Below are 8 elemental crystals with their density of states near the Fermi level and Fermi velocity, calculated with PBE using PySCF. The geometries used here had been relaxed with LDA first.

```
crystal  structure  DOS within 0.2 eV of the Fermi level (states/eV per atom)  mean Fermi velocity (×10⁵ m/s)
Ag             bcc                                                      0.268                            14.1
Ag             hcp                                                      0.280                            13.2
Mo             bcc                                                      0.601                             8.4
W              bcc                                                      0.450                             8.2
Fe             bcc                                                      0.872                             4.5
La             hcp                                                      1.538                             4.4
Dy             hcp                                                      1.039                             3.1
Sm             hcp                                                      1.779                             2.7
```

On the whole, the Fermi velocity drops as the density of states near the Fermi level rises, though not in every case. Mo and W go against this. Mo has the higher density of states near the Fermi level (0.601 states/eV per atom against 0.450 states/eV per atom), yet its Fermi velocity is higher (8.4 ×10⁵ m/s against 8.2 ×10⁵ m/s). Averaged over the 4 crystals that have the bcc structure, the density of states near the Fermi level is 0.548 states/eV per atom. For the others it is 1.159 states/eV per atom. By density of states near the Fermi level, Sm comes out on top with 1.779 states/eV per atom and Ag (bcc) at the bottom with 0.268 states/eV per atom.